This report covers 8 oxygen vacancies. Their defect formation energy, maximum shift of a host atom and outward shift of the neighbours were obtained from MACE-MPA-0+D3(BJ) calculations carried out in MACE and are given in the following table.

| crystal | crystal structure | defect | defect formation energy (eV) | max. shift of a host atom (Å) | mean outward shift of neighbours (Å) |
|---|---|---|---|---|---|
| Mg4H2O5 | P-3m1 | O vacancy (site 3 of 3), cell of 43 atoms | 7.83 | 0.020 | 0.02 |
| Sc2TaNbO8 | P2 | O vacancy (site 3 of 4), cell of 23 atoms | 6.54 | 0.162 | 0.13 |
| ZrHfO4 | I-4m2 | O vacancy (next to 1 Hf and 2 Zr), cell of 29 atoms | 6.18 | 0.134 | 0.10 |
| Ta3NbO10 | Amm2 | O vacancy (site 1 of 6), cell of 27 atoms | 5.60 | 0.389 | 0.34 |
| MgZnCdO3 | P3m1 | O vacancy (next to 1 Mg and 3 Zn), cell of 23 atoms | 5.01 | 0.069 | -0.04 |
| SnO2 | P4_2/mnm | O vacancy, cell of 23 atoms | 4.63 | 0.116 | -0.05 |
| YInO3 | R32 | O vacancy (site 2 of 2), cell of 29 atoms | 4.61 | 0.211 | -0.04 |
| GaInO3 | R32 | O vacancy (next to 2 Ga and 2 In), cell of 39 atoms | 4.04 | 0.330 | -0.07 |

Among all entries, the defect formation energy is highest for the O vacancy in Mg4H2O5, with 7.83 eV, and lowest for the O vacancy in GaInO3, with 4.04 eV. A higher defect formation energy is, for the most part, accompanied by a larger outward shift of the neighbours. The O vacancy in Mg4H2O5 and the O vacancy in Ta3NbO10 form an exception: the higher defect formation energy belongs to the O vacancy in Mg4H2O5 (7.83 eV, compared with 5.60 eV), whereas its outward shift of the neighbours (0.02 Å) is smaller than that of the O vacancy in Ta3NbO10 (0.34 Å).

The energies listed are for neutral defects, the atoms being exchanged with the pure elements.